All values in the table were calculated with HSE06 using the unnamed plane-wave code. They cover the maximum atomic spin moment, mean nearest-neighbour distance and lattice parameter c of 15 crystals of space group R-3.

| crystal | max. spin moment of an atom (μB) | mean nearest-neighbour distance (Å) | c (Å) |
|---|---|---|---|
| CoPtBr6 | 2.693 | 2.504 | 17.1936 |
| Ba2SrRuO6 | 1.209 | 2.118 | 14.4197 |
| La2TiInO6 | 0.729 | 2.115 | 13.5294 |
| La2InFeO6 | 4.171 | 2.097 | 13.6919 |
| MnSnO3 | 4.409 | 2.055 | 14.5090 |
| ZrCoO3 | 2.704 | 2.039 | 14.0520 |
| ZrNiO3 | 1.756 | 2.037 | 13.9509 |
| CaLa2MnO6 | 2.750 | 2.032 | 13.4723 |
| La2MnCdO6 | 2.756 | 2.028 | 13.3990 |
| La2MnZnO6 | 2.727 | 2.010 | 13.2346 |
| La2MnNiO6 | 2.820 | 2.009 | 13.1676 |
| La2MgMnO6 | 2.702 | 2.008 | 13.2321 |
| CoPtF6 | 2.741 | 1.947 | 13.6313 |
| MnCoF6 | 2.728 | 1.833 | 13.1524 |
| CoPtH6 | 1.012 | 1.655 | 10.9751 |

No systematic dependence of the mean nearest-neighbour distance on the maximum atomic spin moment is apparent. The maximum atomic spin moment ranges from 0.729 μB for La2TiInO6 to 4.409 μB for MnSnO3. With almost equal maximum atomic spin moments, 2.693 μB and 2.741 μB, CoPtBr6 and CoPtF6 still differ clearly in mean nearest-neighbour distance: 2.504 Å against 1.947 Å.